Transverse speed of sound and Young's modulus for a set of crystals of space group P3m1

Below are 8 crystals of space group P3m1. Their transverse speed of sound and Young's modulus were calculated using PET-OMAD-S as implemented in UPET 0.3.1.

```
crystal    transverse speed of sound (km/s)  Young's modulus (GPa)
ScAl2N3                                 4.7                 195.13
AlB2SbAs2                               3.3                 134.31
Al4AsP3                                 3.8                 100.97
GaBSb2                                  2.5                  90.36
AlInP2                                  3.0                  89.19
Zn2CdSe3                                2.0                  59.43
InAlSb2                                 2.1                  57.14
CsKSn2P2                                1.9                  39.17
```

Of these crystals, ScAl2N3 has the highest Young's modulus, at 195.13 GPa, whilst CsKSn2P2 has the lowest Young's modulus, at 39.17 GPa. In most cases a crystal with a higher transverse speed of sound also has a higher Young's modulus. Not every pair fits. Al4AsP3 has a transverse speed of sound of 3.8 km/s and AlB2SbAs2 one of 3.3 km/s, yet the Young's modulus of Al4AsP3 (100.97 GPa) is lower than that of AlB2SbAs2 (134.31 GPa). Averaged over the 5 crystals that contain aluminium, the Young's modulus is 115.35 GPa. For the others it is 62.99 GPa.